# Birefringence, electronic permittivity and band gap for a set of crystals that contain nitrogen

Calculations with PBE+D3(BJ), carried out in Quantum ESPRESSO, yielded the birefringence, electronic permittivity and band gap of the 8 crystals that contain nitrogen shown in the table. Relaxation of the crystal structures had been carried out with PBE before these calculations. The mean atomic mass follows from the composition and is therefore not a calculated result.

| crystal | structure | birefringence, extraordinary less ordinary index | mean atomic mass (u) | electronic relative permittivity | band gap (eV) |
|---|---|---|---|---|---|
| AlN | wurtzite | 0.0516 | 20.5 | 4.5 | 4.1 |
| AlN | zinc blende | 0.0000 | 20.5 | 4.6 | 3.3 |
| AlN | P6_3/mmc | 0.1085 | 20.5 | 4.6 | 3.3 |
| KNO3 | R3m | -0.2005 | 20.2 | 2.1 | 3.0 |
| NaNO3 | R3m | -0.2408 | 17.0 | 2.3 | 2.6 |
| LiNO3 | R3m | -0.2479 | 13.8 | 2.3 | 2.6 |
| AgNO3 | R3m | -0.3484 | 34.0 | 3.3 | 1.7 |
| GaN | zinc blende | 0.0000 | 41.9 | 6.1 | 1.6 |

A general tendency is observed for the electronic permittivity and the mean atomic mass to rise together. An exception is formed by AlN (zinc blende) and AgNO3: AlN (zinc blende) has the higher electronic permittivity (4.6 against 3.3), yet its mean atomic mass is lower (20.5 u against 34.0 u).